Below are 16 crystals that contain silicon. For each one, the table gives volume per atom and density of states near the Fermi level. The values come from r2SCAN calculations in GPAW 26.7.0.

```
crystal      structure  volume per atom (Å³)  DOS within 0.2 eV of the Fermi level (states/eV per atom)
TaSiC           P3_212                  12.0                                                       0.32
Ta3NbSiC3         Immm                  12.6                                                       0.41
VSi2            P6_422                  12.6                                                       0.54
HfCoNi2Si4          Pm                  13.1                                                       0.48
HfTa2SiC4         P3m1                  13.6                                                       0.18
VW2Si4Ge2         C2/m                  13.8                                                       0.30
Mo2Si3Ge          Amm2                  13.8                                                       0.07
WSi          CsCl type                  14.1                                                       1.05
CoNi2Pd3Si3      I-4m2                  14.3                                                       0.63
HfTiMo2Si4          Pm                  14.9                                                       0.63
ZrTiVSi3          Amm2                  15.5                                                       0.42
ZrSiSnC           Pmm2                  18.6                                                       0.64
WSiGe2           P-4m2                  22.4                                                       0.94
Si5Pb             P3m1                  23.0                                                       0.09
BaSi2        CdI2 type                  25.7                                                       0.29
Zn2SiSnBi4         I-4                  32.5                                                       0.04
```

Zn2SiSnBi4 has the largest volume per atom, at 32.5 Å³. TaSiC has the smallest, at 12.0 Å³. Is density of states near the Fermi level related to volume per atom in this table? Not in any clear way. The volume per atom of WSi is 14.1 Å³. For CoNi2Pd3Si3, it is 14.3 Å³, nearly the same. But the density of states near the Fermi level values are 1.05 states/eV per atom and 0.63 states/eV per atom. Consider the 3 crystals that contain tantalum. On average their volume per atom is 12.7 Å³. The remaining crystals average 18.0 Å³. A caveat: calculations of this kind cannot tell us if every crystal here can be made. Some are known only on paper.